The following table lists 9 films with (100) faces together with their work function, mean nearest-neighbour distance and surface energy, values that were obtained from PBE calculations carried out in the unnamed code.

<table>
<tr><th>crystal</th><th>crystal structure</th><th>film</th><th>work function (eV)</th><th>mean nearest-neighbour distance (Å)</th><th>surface energy (J/m²)</th></tr>
<tr><td>Cu3Sb(100)</td><td>Pmmn</td><td>6.4 Å</td><td>4.5</td><td>2.583</td><td>0.7</td></tr>
<tr><td>Hf3Ti2N5(100)</td><td>C2/m</td><td>9.1 Å</td><td>4.1</td><td>2.092</td><td>2.4</td></tr>
<tr><td>ZrNiRuSi2(100)</td><td>I-4m2</td><td>3.8 Å</td><td>4.4</td><td>2.332</td><td>2.0</td></tr>
<tr><td>Ti2NiSn(100)</td><td>Ama2</td><td>6.8 Å</td><td>4.1</td><td>2.595</td><td>1.3</td></tr>
<tr><td>LaGa2Ni(100)</td><td>Cmmm</td><td>8.5 Å</td><td>3.7</td><td>2.592</td><td>1.1</td></tr>
<tr><td>Pt2Si(100)</td><td>I4/mmm</td><td>9.9 Å</td><td>5.2</td><td>2.461</td><td>1.5</td></tr>
<tr><td>CrCoSi2(100)</td><td>P2_1</td><td>4.6 Å</td><td>4.8</td><td>2.266</td><td>2.4</td></tr>
<tr><td>TiSi(100)</td><td>Pnma</td><td>9.8 Å</td><td>3.0</td><td>2.463</td><td>2.3</td></tr>
<tr><td>TaMn(100)</td><td>Cmmm</td><td>11.1 Å</td><td>3.6</td><td>2.547</td><td>2.3</td></tr>
</table>

Looking across the table, the mean nearest-neighbour distance is mostly smaller where the surface energy is higher, even if this does not hold for every pair of crystals. The comparison between Ti2NiSn(100) and Cu3Sb(100) does not fit this picture. The surface energy of Ti2NiSn(100) is 1.3 J/m², higher than the 0.7 J/m² of Cu3Sb(100), but the mean nearest-neighbour distance of Ti2NiSn(100) is larger, at 2.595 Å compared with 2.583 Å.